Calculated minimum direct gap and ionisation energy, sheets that contain selenium

The table below lists the minimum direct gap and ionisation energy of 12 sheets that contain selenium, all calculated with r2SCAN in VASP 6.6.1. Before these runs, the structures had been relaxed using PBE+D3(BJ).

```
crystal                      form  minimum direct gap (eV)  ionisation energy (eV)
Bi2Te2Se     parallel, Te over Se                    0.726                   5.208
Sb2Se3                   4 layers                    1.052                   5.138
SnSe2                    5 layers                    1.126                   6.130
ZrSe2                    5 layers                    1.331                   5.830
WMoSe4                   3 layers                    1.356                   5.099
Pt5Se8S2             single layer                    1.574                   5.964
InSe      turned 180°, Se over Se                    1.651                   6.023
MoSe2     turned 180°, Se over Se                    1.671                   5.496
WSe2                     2 layers                    1.742                   5.116
HfSe2                    2 layers                    1.747                   5.782
GaSe                     2 layers                    1.993                   5.704
Y2Se3                    2 layers                    2.720                   6.899
```

Comparing the minimum direct gap with the ionisation energy gave no clear pattern for this set. The ionisation energy was highest for Y2Se3 (6.899 eV) and lowest for WMoSe4 (5.099 eV).